Calculations with PBE in VASP provided the volume per atom, formation energy and density of the 9 crystals that contain zirconium collected in the following table. The mean atomic mass follows from the formula of each compound and is included for reference, not as a calculated result. Whether each of these crystals can be made is not settled by calculations of this type, and some have so far been described only on paper.

```
crystal             volume per atom (Å³)  formation energy (eV/atom)  density (g/cm³)  mean atomic mass (u)
ZrTi3S6O2 (Amm2)                   18.16                     -1.6124              3.5                    38
ZrNbSnO6 (P3m1)                    11.42                     -2.3994              6.4                    44
Sr2ZrRuO6 (P4/mcc)                 13.33                     -2.5494              5.8                    46
ZrVSi2 (Cmmm)                      15.46                     -0.3571              5.3                    50
ZrNb2CN2 (P-3m1)                   11.40                     -1.1451              7.7                    53
ZrMo2N3 (C2/m)                     10.76                     -0.6804              8.4                    54
ZrW3O8 (P2/m)                      11.82                     -2.1276              9.0                    64
ZrTiPb2O6 (P4mm)                   14.27                     -2.4039              7.6                    65
ZrHfRu2 (Heusler)                  17.25                     -0.7231             11.4                   118
```

In general, the density tends to be higher where the mean atomic mass is higher. ZrVSi2 and ZrNbSnO6 do not follow the tendency. The mean atomic mass is 50 u for ZrVSi2 and 44 u for ZrNbSnO6, so higher for ZrVSi2, while the density of ZrVSi2 (5.3 g/cm³) is lower than that of ZrNbSnO6 (6.4 g/cm³). The lower density of ZrVSi2 compared with ZrNbSnO6, despite its heavier atoms, follows from its greater volume per atom, 15.46 Å³ as opposed to 11.42 Å³. Density being mean atomic mass over volume per atom, the additional space more than compensates for the greater mass. Another exception concerns ZrTiPb2O6, whose mean atomic mass of 65 u is higher than the 54 u of ZrMo2N3, while its density of 7.6 g/cm³ is nonetheless lower than the 8.4 g/cm³ of ZrMo2N3. The volume per atom of ZrTiPb2O6 is 14.27 Å³, whereas that of ZrMo2N3 is 10.76 Å³. Because density is the mean atomic mass divided by this volume, the more spacious arrangement of ZrTiPb2O6 makes it the less dense crystal even though its atoms are heavier. Among the crystals in the table, ZrHfRu2 has the highest density, at 11.4 g/cm³, and ZrTi3S6O2 has the lowest density, at 3.5 g/cm³.